# Density of states near the Fermi level and work function for a set of films that contain nickel

Listed here are 9 films that contain nickel with their density of states near the Fermi level and work function, all calculated at the PBE level using CP2K. The crystal structures had been relaxed beforehand with PBEsol.

\begin{tabular}{lrrrr}
\hline
crystal & crystal structure & film & DOS within 0.2 eV of the Fermi level (states/eV per atom) & work function (eV) \\
\hline
NiSi(010) & Pmmn & 11.4 Å & 0.353 & 5.00 \\
Al2CoNi(100) & Pmma & 8.1 Å & 0.479 & 4.98 \\
Al3CoNi2(100) & Cmmm & 6.1 Å & 0.505 & 4.98 \\
CoNiB2(010) & Amm2 & 5.7 Å & 0.666 & 4.84 \\
BaNi2As2(101) & I4/mmm & 11.5 Å & 0.692 & 4.17 \\
NiBi(10-10) & NiAs type & 14.2 Å & 0.706 & 4.16 \\
CoNiSbAs(11-20) & P3m1 & 7.4 Å & 0.787 & 4.67 \\
NiCu2Pt(010) & C2/m & 6.6 Å & 1.022 & 4.66 \\
CoNiSi(010) & Pnma & 5.5 Å & 1.160 & 4.82 \\
\hline
\end{tabular}

At the top end, NiSi(010) reaches a work function of 5.00 eV, and at the bottom end NiBi(10-10) has 4.16 eV. On the whole, the work function is smaller where the density of states near the Fermi level is higher.

Not every pair fits. CoNiSi(010) has a density of states near the Fermi level of 1.160 states/eV per atom and BaNi2As2(101) one of 0.692 states/eV per atom, yet the work function of CoNiSi(010) (4.82 eV) is larger than that of BaNi2As2(101) (4.17 eV). Of the crystals listed, 5 contain cobalt. Their mean work function is 4.86 eV, compared with 4.50 eV for the rest.